Table of bulk modulus and minimum optical phonon frequency: crystals of three elements

Using UPET and PET-OMat-S, the bulk modulus and minimum optical phonon frequency were calculated for 9 crystals of three elements. The results are tabulated below.

\begin{tabular}{lrr}
\hline
crystal & bulk modulus (GPa) & min. optical phonon at Γ (cm⁻¹) \\
\hline
VCrP2 (P-3m1) & 176 & 238 \\
TiNbC (P3m1) & 167 & 202 \\
Fe2CoSn (F-43m) & 143 & 177 \\
FeCo2Ni (P-6m2) & 150 & 107 \\
ScAuO2 (R-3m) & 127 & 101 \\
TiAl2Ni (Pmn2\_1) & 124 & 99 \\
Al4AgPd (P4/mmm) & 89 & 50 \\
Cu5AuSn6 (C2/m) & 67 & 44 \\
HgCdTe2 (P3m1) & 31 & 24 \\
\hline
\end{tabular}

Of all entries, VCrP2 shows the highest minimum optical phonon frequency (238 cm⁻¹). At the other end stands HgCdTe2, with 24 cm⁻¹. Taken as a whole, the entries with a higher minimum optical phonon frequency also show a higher bulk modulus in most cases. The trend does not hold for Fe2CoSn and FeCo2Ni. Although the minimum optical phonon frequency of Fe2CoSn is higher (177 cm⁻¹ compared with 107 cm⁻¹), its bulk modulus of 143 GPa is lower than the 150 GPa of FeCo2Ni.